Maximum shift of a host atom and outward shift of the neighbours of point defects in crystals that contain oxygen

Calculations with rigid-ion Morse in LAMMPS 22 Jul 2025 provide the maximum shift of a host atom and outward shift of the neighbours of 15 point defects in crystals that contain oxygen, which are given in the table below.

| crystal | crystal structure | defect | max. shift of a host atom (Å) | mean outward shift of neighbours (Å) |
|---|---|---|---|---|
| Zr2SiGeO8 | I-4 | Ge-on-Zr antisite (site 1 of 2), cell of 24 atoms | 0.2 | -0.05 |
| SiGeSn2O8 | P2/m | Sn-on-Si antisite, cell of 48 atoms | 0.2 | 0.15 |
| ScZnAlO4 | Imma | Al-on-Sc antisite, cell of 28 atoms | 0.1 | -0.11 |
| TiGe2SnO8 | Cmmm | Sn-on-Ge antisite, cell of 24 atoms | 0.1 | 0.10 |
| CaMg4O5 | R-3m | Ca-on-Mg antisite (site 2 of 2), cell of 40 atoms | 0.1 | 0.10 |
| SiGe3O8 | C2/m | Si-on-Ge antisite (site 2 of 2), cell of 36 atoms | 0.1 | -0.04 |
| MgZnO2 | P-4m2 | Zn-on-Mg antisite, cell of 32 atoms | 0.0 | -0.02 |
| MgZn3O4 | I-42m | Mg-on-Zn antisite (site 1 of 2), cell of 32 atoms | 0.0 | 0.02 |
| Mg3Zn5O8 | Imm2 | Zn-on-Mg antisite (site 2 of 3), cell of 32 atoms | 0.0 | -0.02 |
| MgZnGe2O6 | Pmc2_1 | Mg-on-Zn antisite, cell of 40 atoms | 0.0 | 0.02 |
| Mg3ZnO4 | Cmmm | Zn-on-Mg antisite (site 2 of 2), cell of 32 atoms | 0.0 | -0.01 |
| Mg7ZnO8 | Cmmm | Zn-on-Mg antisite (site 4 of 4), cell of 64 atoms | 0.0 | -0.02 |
| Mg2ZnO3 | P-3m1 | Mg-on-Zn antisite, cell of 48 atoms | 0.0 | 0.01 |
| Mg5ZnO6 | C2/m | Zn-on-Mg antisite (site 1 of 3), cell of 24 atoms | 0.0 | -0.01 |
| CrFeO3 | R-3 | Fe-on-Cr antisite, cell of 40 atoms | 0.0 | 0.00 |

The outward shift of the neighbours ranges from -0.11 Å for the Al-on-Sc antisite in ScZnAlO4 to 0.15 Å for the Sn-on-Si antisite in SiGeSn2O8. Knowing the maximum shift of a host atom of a crystal in this table does not allow a reliable estimate of its outward shift of the neighbours. Separating the 9 crystals that contain zinc from the others gives mean outward shifts of the neighbours of -0.02 Å and 0.04 Å, respectively.